The 15 crystals of four elements in the following table were each treated with MACE-MPA-0+D3(BJ) in MACE, and the table shows the calculated longitudinal speed of sound and maximum zone-centre phonon frequency without LO shift.

<table>
<tr><th>crystal</th><th>longitudinal speed of sound (km/s)</th><th>max. phonon at Γ, no LO shift (cm⁻¹)</th></tr>
<tr><td>MgCd4Te2Se3 (R3m)</td><td>3.34</td><td>252.2</td></tr>
<tr><td>NaLiIn2Se4 (I-4)</td><td>3.34</td><td>335.7</td></tr>
<tr><td>MgZn2Sn3O6 (Pm)</td><td>4.28</td><td>524.3</td></tr>
<tr><td>KLaAu4O8 (I-4)</td><td>3.90</td><td>600.6</td></tr>
<tr><td>YGaIn2O6 (R3)</td><td>6.04</td><td>602.2</td></tr>
<tr><td>AlGaAu2O4 (R-3m)</td><td>4.98</td><td>642.2</td></tr>
<tr><td>ZnCdSnO4 (Pmma)</td><td>5.52</td><td>652.2</td></tr>
<tr><td>Ga2InCuO4 (P-6m2)</td><td>5.88</td><td>688.6</td></tr>
<tr><td>Sr2HfPbO6 (P4/m)</td><td>5.64</td><td>697.1</td></tr>
<tr><td>LaTaPb2O6 (C2/m)</td><td>4.41</td><td>730.3</td></tr>
<tr><td>Lu2ScAlO6 (P-6m2)</td><td>6.21</td><td>805.5</td></tr>
<tr><td>Ba2SiGeN4 (I-4)</td><td>5.46</td><td>835.7</td></tr>
<tr><td>ZnGa6SiN8 (Pm)</td><td>7.21</td><td>857.7</td></tr>
<tr><td>HfTiAl4O10 (Amm2)</td><td>7.93</td><td>859.1</td></tr>
<tr><td>SrMgFeH6 (F-43m)</td><td>5.38</td><td>1870.7</td></tr>
</table>

A similar longitudinal speed of sound does not imply a similar maximum zone-centre phonon frequency without LO shift. For Ba2SiGeN4 and SrMgFeH6 the longitudinal speeds of sound are 5.46 km/s and 5.38 km/s, whereas the maximum zone-centre phonon frequencies without LO shift are 835.7 cm⁻¹ and 1870.7 cm⁻¹. If the crystals are compared in pairs, the one with the higher longitudinal speed of sound usually also has the higher maximum zone-centre phonon frequency without LO shift. Compare YGaIn2O6 with LaTaPb2O6: YGaIn2O6 has the higher longitudinal speed of sound (6.04 km/s against 4.41 km/s) but the lower maximum zone-centre phonon frequency without LO shift (602.2 cm⁻¹ against 730.3 cm⁻¹). Another pair that breaks the pattern is Ga2InCuO4 and SrMgFeH6. Although Ga2InCuO4 has the higher longitudinal speed of sound, at 5.88 km/s compared with 5.38 km/s, its maximum zone-centre phonon frequency without LO shift of 688.6 cm⁻¹ is lower than that of SrMgFeH6, which is 1870.7 cm⁻¹. The mean longitudinal speed of sound is 6.37 km/s among the 3 crystals that contain aluminium and 5.03 km/s among the remainder.

Not all of these crystals are necessarily obtainable in practice. Some exist only on paper, and calculations like these cannot settle the question.